For 10 films with (110) faces, the maximum atomic spin moment, work function, mean nearest-neighbour distance and density of states near the Fermi level given below were computed with VASP 6.6.1 at the LDA level.

```
crystal         crystal structure                     film  max. spin moment of an atom (μB)  work function (eV)  mean nearest-neighbour distance (Å)  DOS within 0.2 eV of the Fermi level (states/eV per atom)
Fe2CoNi(110)               P4/mmm                    6.1 Å                             2.702               5.255                                 2.35                                                      1.040
FeCo(110)                       –  12 Å, Fe at the surface                             2.695               5.228                                 2.36                                                      0.845
Mn5Ga3Pt2(110)                  –   9 Å, Pt at the surface                             3.416               5.177                                 2.55                                                      0.721
FeCoRuSi(110)               F-43m                    6.0 Å                             2.710               5.078                                 2.40                                                      1.057
CoCuAg(110)                  I4mm                    3.7 Å                             1.729               5.072                                 2.38                                                      0.729
In2CoNi(110)               P4/mmm                    8.6 Å                             0.367               4.836                                 2.59                                                      0.741
MnAl2Ni(110)               P4/mmm                    3.9 Å                             2.170               4.705                                 2.42                                                      0.672
MnNi2Sb(110)              Heusler                    8.3 Å                             3.632               4.693                                 2.46                                                      0.617
CeY2Te3(110)                    –    8 Å, Y at the surface                             0.773               3.339                                 3.17                                                      2.119
CeTe(110)               CsCl type                    5.3 Å                             1.211               3.094                                 3.20                                                      4.211
```

A larger mean nearest-neighbour distance is, for the most part, accompanied by a smaller work function. A counterexample is given by Mn5Ga3Pt2(110) and CoCuAg(110). With a mean nearest-neighbour distance of 2.55 Å, Mn5Ga3Pt2(110) exceeds CoCuAg(110) (2.38 Å) in this respect, but its work function, 5.177 eV, is larger than the 5.072 eV found for CoCuAg(110). A comparable exception arises for In2CoNi(110) and MnNi2Sb(110). The larger mean nearest-neighbour distance belongs to In2CoNi(110) (2.59 Å, compared with 2.46 Å for MnNi2Sb(110)), but the work function of In2CoNi(110), 4.836 eV, is larger than that of MnNi2Sb(110), 4.693 eV.